### Calculated volume per atom and density of crystals of space group Amm2

The table lists the volume per atom and density of 8 crystals of space group Amm2, all calculated with PET-OMat-S in UPET.

| crystal | volume per atom (Å³) | density (g/cm³) |
|---|---|---|
| Ge5Sn3 | 28.587 | 5.2 |
| Al4Sb3N | 24.015 | 4.2 |
| Si3Ge3SnC | 19.262 | 4.7 |
| TaVSb2O10 | 16.416 | 4.6 |
| LaYRe4Si2C2 | 16.136 | 10.8 |
| Cd4Cu7Ag | 15.444 | 9.0 |
| CoRu7 | 13.401 | 11.9 |
| NaNbO3 | 13.102 | 4.2 |

At 28.587 Å³, the volume per atom of Ge5Sn3 is the largest in the set. That of NaNbO3, 13.102 Å³, is the smallest. No clear link between the volume per atom and the density appears among these crystals. The density follows from two quantities: the mean atomic mass in u and the volume per atom in Å³. Their ratio, times 1.6605, is the density in g/cm³.